The table lists the maximum zone-centre phonon frequency without LO shift and elastic constant C11 of 17 crystals that contain aluminium. All values were calculated with HSE06 in the unnamed plane-wave code.

| crystal | structure | max. phonon at Γ, no LO shift (cm⁻¹) | C11 (GPa) |
|---|---|---|---|
| AlHg2 | I4/mmm | 167.2 | 46.0 |
| AlGaSe5 | I-4 | 387.0 | 51.2 |
| ScHfAl | P4/nmm | 277.3 | 79.7 |
| TiAlAg2 | P4/mmm | 232.7 | 167.9 |
| NbAlCu2 | P4/mmm | 281.9 | 209.1 |
| Zr3Al3Cu2Rh | P-62m | 356.6 | 213.6 |
| NbAl5Pt2 | I4/mmm | 357.6 | 229.2 |
| AlCo2Ge2 | P-3m1 | 357.8 | 232.6 |
| Al2CoNi | Heusler | 339.8 | 249.1 |
| Al3Co | P6_3/mmc | 408.8 | 257.4 |
| Nb2AlN | R-3m | 598.6 | 309.4 |
| Ta2Al3Co | R-3m | 549.7 | 318.3 |
| TiAlPt2 | P4/mmm | 364.1 | 325.8 |
| Ta2Al3Ni | P6_3/mmc | 551.8 | 347.8 |
| NbAl5Co4 | P4/mmm | 446.7 | 371.7 |
| Al4GaCo5 | P4/mmm | 449.7 | 373.0 |
| AlWN2 | P3m1 | 801.5 | 410.2 |

A higher elastic constant C11 usually goes with a higher maximum zone-centre phonon frequency without LO shift in this table. The trend fails for Al2CoNi against AlGaSe5. Elastic constant C11: 249.1 GPa and 51.2 GPa. Maximum zone-centre phonon frequency without LO shift: 339.8 cm⁻¹ and 387.0 cm⁻¹. The maximum zone-centre phonon frequency without LO shift of Al2CoNi is lower despite the higher elastic constant C11. The elastic constant C11 is highest for AlWN2 and lowest for AlHg2. The two values are 410.2 GPa and 46.0 GPa.